**Calculated maximum zone-centre phonon frequency without LO shift and mean nearest-neighbour distance for crystals that contain cadmium**

Values of maximum zone-centre phonon frequency without LO shift and mean nearest-neighbour distance for 14 crystals that contain cadmium follow. They were calculated with PET-OMAD-S in UPET.

```
crystal            max. phonon at Γ, no LO shift (cm⁻¹)  mean nearest-neighbour distance (Å)
Ti3CdC (Pm-3m)                                    646.6                                2.267
Be4CdS5 (R3m)                                     640.2                                2.124
BeCd2SeS2 (P3m1)                                  588.5                                2.331
ZnCdO2 (R3m)                                      537.8                                2.014
CaLi10Cd (P6/mmm)                                 453.8                                2.897
Mg3CdSe2S2 (P3m1)                                 351.1                                2.500
Cd6SeS5 (P-3m1)                                   259.6                                2.714
Cd3Ag3AsP2 (P-6)                                  249.5                                2.664
Cd5PbSe6 (P3m1)                                   194.5                                2.656
Tl2CdSnSb4 (Cm)                                   176.3                                2.817
Cd2PbSe3 (I-4m2)                                  176.2                                2.692
Cd8TeSe7 (C2/m)                                   158.4                                2.795
Tl2CdTe4 (I-4)                                    152.8                                2.841
CdAu3Pb (P3m1)                                    132.8                                2.808
```

As the maximum zone-centre phonon frequency without LO shift rises, the mean nearest-neighbour distance mostly falls. The trend does not hold for CaLi10Cd and Cd2PbSe3. CaLi10Cd has the higher maximum zone-centre phonon frequency without LO shift, 453.8 cm⁻¹ against 176.2 cm⁻¹, but its mean nearest-neighbour distance is larger, 2.897 Å against 2.692 Å. The mean nearest-neighbour distance is largest for CaLi10Cd (2.897 Å) and smallest for ZnCdO2 (2.014 Å).